### Crystals of space group R3m and their elastic constant C44 and elastic constant C11

I calculated the elastic constant C44 and elastic constant C11 of 8 crystals of space group R3m with PET-OMat-S, running UPET, and set out the values in the table below.

| crystal | C44 (GPa) | C11 (GPa) |
|---|---|---|
| Ti6VC2N5 | 178 | 476.61 |
| InCuSe2 | 14 | 86.56 |
| BaZrPCl | 20 | 70.18 |
| Al2TeC | 19 | 144.82 |
| Ta3VCrC5 | 190 | 505.75 |
| HfMoSiC | 24 | 249.03 |
| AlB3As2N2 | 104 | 144.20 |
| GaIn4Sb2As3 | 21 | 78.40 |

Looking down the table, I see that the crystals with a higher elastic constant C11 mostly show a higher elastic constant C44 too. I note an exception in InCuSe2 and BaZrPCl. Although InCuSe2 has a higher elastic constant C11 (86.56 GPa) than BaZrPCl (70.18 GPa), its elastic constant C44 of 14 GPa is lower than the 20 GPa found for BaZrPCl.